The table lists 15 crystals of space group R3m that contain sulfur with their elastic constant C44, lattice parameter a and shear modulus. All values were calculated with SevenNet-0+D3(BJ) in SevenNet.

| crystal | C44 (GPa) | a (Å) | shear modulus (GPa) |
|---|---|---|---|
| Mg2Zn3Cd2S7 | 18 | 3.94 | 22 |
| Zn5Te2Se2S | 16 | 4.08 | 18 |
| MgCdS2 | 15 | 4.06 | 18 |
| Bi3SbS6 | 13 | 4.01 | 15 |
| Zn2Cd2SeS3 | 13 | 3.99 | 17 |
| BiSbTe2S | 12 | 4.19 | 11 |
| Mg2Zn5Te6S | 11 | 4.30 | 14 |
| InS | 9 | 3.88 | 16 |
| Zn5Hg2Te6S | 9 | 4.30 | 11 |
| Al4TeSeS2 | 7 | 3.69 | 12 |
| Ga4TeSeS2 | 7 | 3.74 | 12 |
| SbAsTe2S | 6 | 4.02 | 6 |
| Al2SeS | 5 | 3.60 | 13 |
| InSbTe2S | 4 | 4.08 | 7 |
| Sb2Te2S | 3 | 4.14 | 6 |

The elastic constant C44 ranges from 3 GPa for Sb2Te2S to 18 GPa for Mg2Zn3Cd2S7. On the whole, a crystal with a higher shear modulus also has a higher elastic constant C44. This is a tendency, not a law.

Al2SeS is an exception. Its shear modulus is higher than that of BiSbTe2S (13 GPa against 11 GPa). Yet its elastic constant C44 is lower: 5 GPa against 12 GPa. Likewise, compare Al4TeSeS2 with Zn5Hg2Te6S. With 12 GPa, Al4TeSeS2 has the higher shear modulus, while Zn5Hg2Te6S has 11 GPa. Still, the elastic constant C44 of Al4TeSeS2 is lower: 7 GPa, whereas Zn5Hg2Te6S has 9 GPa. The mean elastic constant C44 is 15 GPa for the 3 crystals that contain cadmium, and 8 GPa for the rest.